Surface energy and maximum atomic spin moment in films that contain oxygen

The table lists the surface energy and maximum atomic spin moment of 7 films that contain oxygen, calculated with HSE06 in the unnamed plane-wave code.

| crystal | crystal structure | film | surface energy (J/m²) | max. spin moment of an atom (μB) |
|---|---|---|---|---|
| CoAs2O6(10-11) | P-31m | 6.1 Å | 1.0 | 2.7 |
| NiMoO4(110) | Cmcm | 14.1 Å | 2.2 | 1.8 |
| NiWO4(010) | P2/c | 11.2 Å | 0.9 | 1.8 |
| BaY2NiO5(100) | Immm | 7.5 Å | 1.2 | 1.7 |
| CuWO4(010) | P2/c | 5.5 Å | 0.3 | 0.8 |
| Ba2CuP2O8(001) | C2/m | 13.2 Å | 0.3 | 0.8 |
| MgVO3(010) | Cmcm | 5.1 Å | 0.8 | 0.8 |

The mean surface energy is 1.4 J/m² among the 3 crystals that contain nickel and 0.6 J/m² among the remainder. In most cases, the surface energy is higher where the maximum atomic spin moment is larger. The tendency does not hold for CoAs2O6(10-11) relative to NiMoO4(110): with 2.7 μB against 1.8 μB, CoAs2O6(10-11) has the larger maximum atomic spin moment, but its surface energy of 1.0 J/m² is lower than that of NiMoO4(110), 2.2 J/m².